A table of shear modulus, elastic constant C12, formation energy and elastic constant C11 for crystals of space group P4mm

Listed below are 17 crystals of space group P4mm with their shear modulus, elastic constant C12, formation energy and elastic constant C11, each worked out in UPET with PET-OMat-S.

```
crystal      shear modulus (GPa)  C12 (GPa)  formation energy (eV/atom)  C11 (GPa)
TiPtRuW                       60     212.75                      -0.315        258
Hf2CrMoN4                    107     195.24                      -1.084        402
NbAlRhW                       16     194.95                      -0.247        203
PtIrSiGe                      49     187.65                      -0.404        199
Ni3PdPt4                      73     181.82                      -0.051        288
Al3CuPtRh3                    79     166.61                      -0.855        252
AlCoCuRu                      65     161.86                      -0.084        192
PdPtSiGe                      43     133.25                      -0.433        156
TaAlCoPt                     100     123.23                      -0.631        338
CoCu2Pt                       74      98.31                      -0.012        291
ZrHfAs3Se                     58      98.05                      -0.887        170
TiCoRuW                       82      95.43                      -0.183        327
Ce2AlCo2As                    19      39.81                      -0.562        103
SrCaAl7Ge                     17      37.79                      -0.241         76
KIn2AsC                        8      37.47                       0.428         41
MnFe4Co2Ni3                   76      17.99                      -0.012        283
NaLiCu2Se2                    16      12.38                      -0.620         89
```

If you sort the crystals by shear modulus, the elastic constant C11 generally climbs along with it, if not at every single step. PdPtSiGe goes against this: its shear modulus is higher than that of NbAlRhW (43 GPa against 16 GPa), yet its elastic constant C11 is lower (156 GPa against 203 GPa). Taking the 3 crystals that contain arsenic on their own, their shear modulus averages 28 GPa. For the remaining crystals the mean is 61 GPa.